# Calculated ionisation energy, band gap and electron affinity of films with (001) faces that contain oxygen

The table below lists the ionisation energy, band gap and electron affinity of 6 films with (001) faces that contain oxygen, all of which I calculated with HSE06 in VASP. For the geometry of each crystal I used structures relaxed earlier with LDA.

```
crystal        crystal structure                     film  ionisation energy (eV)  band gap (eV)  electron affinity (eV)
AgTcO4(001)               I4_1/a                   11.1 Å                   7.793           2.16                    5.63
SiO2(001)               P4_12_12                    6.9 Å                   9.149           5.35                    3.80
BaSnPbO4(001)                  –  13 Å, Pb at the surface                   5.918           3.54                    2.38
BaSrSnO4(001)                  –  13 Å, Sr at the surface                   5.614           4.23                    1.39
TiO2(001)               I4_1/amd                   14.2 Å                   7.085           2.82                    4.26
MgO(001)                       –    8 Å, O at the surface                   6.297           4.96                    1.34
```

At the top of the range for ionisation energy is SiO2(001) with 9.149 eV, and at the bottom is BaSrSnO4(001) with 5.614 eV. Crystals with a larger electron affinity mostly have a higher ionisation energy as well, though this is a tendency and not a strict rule. I noticed at least one case that does not fit. With 5.63 eV, the electron affinity of AgTcO4(001) is larger than the 3.80 eV of SiO2(001), but the ionisation energy of AgTcO4(001) is lower, at 7.793 eV against 9.149 eV.